Table of calculated outward shift of the neighbours, density of states near the Fermi level and maximum shift of a host atom for point defects in crystals that contain cobalt

We calculated the outward shift of the neighbours, density of states near the Fermi level and maximum shift of a host atom of 12 point defects in crystals that contain cobalt using r2SCAN as implemented in VASP, and the results are collected in the following table.

| crystal | crystal structure | defect | mean outward shift of neighbours (Å) | DOS within 0.4 eV of the Fermi level (states/eV per atom) | max. shift of a host atom (Å) |
|---|---|---|---|---|---|
| Co3Si2 | P-6m2 | Si vacancy (8-fold site), cell of 29 atoms | 0.0 | 0.681 | 0.32 |
| TaCo2Ru | P4/mmm | Co vacancy, cell of 31 atoms | 0.0 | 0.997 | 0.08 |
| Al2CoRu | P4/mmm | Al-on-Ru antisite, cell of 32 atoms | 0.1 | 0.401 | 0.11 |
| Al5Co2 | P6_3/mmc | Al-on-Co antisite (6-fold site), cell of 28 atoms | 0.1 | 0.305 | 0.12 |
| CoNi2Si6 | I4/mmm | Si-on-Co antisite, cell of 36 atoms | 0.1 | 0.245 | 0.12 |
| BaCoO3 | P6_3/mmc | O vacancy, cell of 29 atoms | 0.1 | 0.294 | 0.16 |
| AlCo | CsCl type | Co vacancy, cell of 31 atoms | -0.1 | 0.363 | 0.06 |
| TiAlCo4 | F-43m | Al vacancy, cell of 23 atoms | 0.0 | 0.933 | 0.13 |
| Co3NiSi8 | Pm-3m | Co vacancy, cell of 23 atoms | 0.0 | 0.248 | 0.02 |
| CaCo2P2 | I4/mmm | Ca vacancy, cell of 24 atoms | 0.0 | 0.474 | 0.03 |
| AlCoCu | P3m1 | Cu vacancy, cell of 26 atoms | 0.0 | 0.518 | 0.03 |
| CoNiPtSi6 | P3m1 | Ni vacancy, cell of 35 atoms | -0.1 | 0.219 | 0.25 |

Comparing the maximum shift of a host atom with the outward shift of the neighbours, we find no clear trend in this table. The 4 crystals that contain silicon have a mean maximum shift of a host atom of 0.18 Å, while the remaining ones average 0.09 Å.